Below you'll find 15 crystals that contain indium with their band gaps. These are calculated values. The method was PBEsol+D3(BJ), run in GPAW. The crystal structures had been relaxed beforehand with PBEsol, a different method from the one used here. The mean atomic mass is simply taken from the composition.

```
crystal,structure,mean atomic mass (u),band gap (eV)
AlGaIn2O6,R3,42.2,2.1
AlInO3,Cm,38.0,2.0
Sr2InPO6,Fm-3m,41.7,1.4
Al3Ga2InAs3P3,Cm,54.4,1.3
Al3InAs4,Cm,61.9,1.2
Al2InP3,P3m1,43.6,1.2
Al3Ga2In3N8,Cm,42.3,0.9
AlIn2N3,Cm,49.8,0.6
GaInN2,R-3m,53.1,0.5
AlGaInAs3,Imm2,72.7,0.5
AlGaInSb3,Imm2,96.1,0.2
AlGaIn2SbAs3,Cm,84.1,0.0
GaIn2Sb3,I-4m2,110.8,0.0
InAgSe2,P4/nmm,95.2,0.0
GaInSe2,P4/mmm,85.6,0.0
```

Crystals with a higher mean atomic mass mostly have a smaller band gap. It is a tendency, not a strict rule. Against this, Al3Ga2InAs3P3 has a higher mean atomic mass than Al3Ga2In3N8 (54.4 u against 42.3 u). Its band gap, 1.3 eV, is larger than that of Al3Ga2In3N8, 0.9 eV. AlGaIn2O6 and Al3Ga2In3N8 have nearly the same mean atomic mass, 42.2 u and 42.3 u. Their band gap differs clearly, 2.1 eV against 0.9 eV.